# Summary of linear thermal expansion coefficient at 300 K and isotopically pure lattice thermal conductivity at 300 K in crystals of space group P-43m that contain sulfur

For 8 crystals of space group P-43m that contain sulfur, linear thermal expansion coefficient at 300 K and isotopically pure lattice thermal conductivity at 300 K were calculated with PET-OMAD-S in UPET and are tabulated below.

| crystal | linear thermal expansion at 300 K (×10⁻⁶/K) | lattice thermal conductivity at 300 K, single isotopes (W/(m K)) |
|---|---|---|
| Be4Te3S | 8.45 | 45.48 |
| Zn4Se3S | 7.44 | 16.21 |
| Be4TeS3 | 6.83 | 53.41 |
| Zn3CdS4 | 5.99 | 17.14 |
| Cd4Te3S | 5.38 | 3.30 |
| ZnCd3S4 | 4.77 | 12.30 |
| Cd4TeS3 | 4.57 | 5.92 |
| Cd4Se3S | 3.35 | 7.70 |

Crystals whose linear thermal expansion coefficient at 300 K is larger tend to have a higher isotopically pure lattice thermal conductivity at 300 K as well. One case against the tendency is Cd4Te3S versus Cd4Se3S: linear thermal expansion coefficient at 300 K 5.38 ×10⁻⁶/K against 3.35 ×10⁻⁶/K, but isotopically pure lattice thermal conductivity at 300 K 3.30 W/(m K) against 7.70 W/(m K), so the isotopically pure lattice thermal conductivity at 300 K of Cd4Te3S is lower. The linear thermal expansion coefficient at 300 K spans from 3.35 ×10⁻⁶/K for Cd4Se3S to 8.45 ×10⁻⁶/K for Be4Te3S. Mean linear thermal expansion coefficient at 300 K: 4.81 ×10⁻⁶/K for the 5 crystals that contain cadmium, 7.57 ×10⁻⁶/K for the others.